**Calculated electron affinity, ionisation energy and minimum direct gap of films with (11-20) faces**

For 11 films with (11-20) faces, the table gives the electron affinity, ionisation energy and minimum direct gap, as calculated with PBE in PySCF 2.15.1. The geometries used here come from a relaxation with PBEsol.

| crystal | crystal structure | film | electron affinity (eV) | ionisation energy (eV) | minimum direct gap (eV) |
|---|---|---|---|---|---|
| Cd2TeS(11-20) | – | 8 Å, Te at the surface | 3.56 | 5.575 | 2.0 |
| Al2CO(11-20) | P-6m2 | 3.5 Å | 2.96 | 5.406 | 2.7 |
| TaGe2Sb(11-20) | R3m | 3.7 Å | 4.29 | 4.786 | 0.6 |
| In3As2P(11-20) | P3m1 | 4.3 Å | 3.46 | 5.100 | 1.7 |
| GeSnPCl(11-20) | R3m | 5.9 Å | 4.41 | 4.775 | 0.6 |
| Cd2PCl(11-20) | P3m1 | 6.5 Å | 4.12 | 5.387 | 1.3 |
| GeTe(11-20) | R3m | 10.4 Å | 4.13 | 4.649 | 0.6 |
| SnGeSiC(11-20) | P3m1 | 3.7 Å | 4.14 | 4.853 | 0.7 |
| Pb2TeS(11-20) | P3m1 | 4.3 Å | 3.64 | 4.766 | 1.2 |
| TlBiS2(11-20) | R-3m | 8.2 Å | 3.26 | 4.699 | 1.6 |
| CdS(11-20) | wurtzite | 8.3 Å | 4.08 | 6.052 | 2.0 |

Crystals with a larger minimum direct gap mostly have a smaller electron affinity. Counterexample: CdS(11-20) and TlBiS2(11-20). Minimum direct gap: 2.0 eV and 1.6 eV. Electron affinity: 4.08 eV and 3.26 eV. So CdS(11-20) has the larger minimum direct gap and yet the larger electron affinity. Mean minimum direct gap: 0.6 eV for the 4 crystals that contain germanium, 1.8 eV for the rest.